For 8 crystals of space group P-43m we calculated band gaps with HSE06, using VASP 6.6.1, and collected the results in the table. The structures used here were not relaxed with the same method. They had been relaxed with PBEsol first. Do not count the mean atomic mass among the results. You can work it out from the formula.

```
crystal	mean atomic mass (u)	band gap (eV)
Zn4TeSe3	78.25	2.17
InB3As4	55.87	0.48
Ga3AlAs4	66.98	1.67
InB3P4	33.89	0.53
CuAg3I4	111.84	2.45
InB3Sb4	79.29	0.00
Si3Sn5	84.73	0.40
Hg4TeS3	128.27	0.17
```

Which crystal has the largest band gap? It is CuAg3I4, at 2.45 eV. The smallest belongs to InB3Sb4, at 0.00 eV. In this table, knowing the mean atomic mass of a crystal tells you little about its band gap. The two are not clearly linked. Compare two groups. Group one: the 3 crystals that contain indium, with a mean band gap of 0.34 eV. Group two: the rest, with 1.37 eV. In the series InB3P4 0.53 eV, InB3As4 0.48 eV, InB3Sb4 0.00 eV, one element moves down its group. With each step the band gap gets smaller. Compare Zn4TeSe3 and InB3Sb4. Their mean atomic mass is nearly the same: 78.25 u and 79.29 u. Their band gap is clearly not: 2.17 eV and 0.00 eV.